Each of the 11 crystals of two elements below is given with its volume per atom and minimum direct gap. These were calculated with SCAN in VASP.

```
crystal     structure  volume per atom (Å³)  minimum direct gap (eV)
CoSb3            Im-3                22.793                    0.415
RuSe2            Pa-3                17.551                    0.958
InP       zinc blende                25.488                    0.992
YN          rock salt                14.624                    1.002
PbS2           I4/mcm                23.484                    1.004
Si5Ge           P-3m1                20.432                    1.345
Mg2Ge    antifluorite                21.384                    1.549
ZnTe         wurtzite                28.224                    1.651
Na2Te    antifluorite                31.759                    2.643
AlP       zinc blende                20.422                    3.936
InF3        ReO3 type                17.674                    5.325
```

The minimum direct gap is largest for InF3 (5.325 eV) and smallest for CoSb3 (0.415 eV). The volume per atom and the minimum direct gap show no clear relation here. For volume per atom, Si5Ge and AlP are close, at 20.432 Å³ and 20.422 Å³. For minimum direct gap they are far apart, at 1.345 eV and 3.936 eV.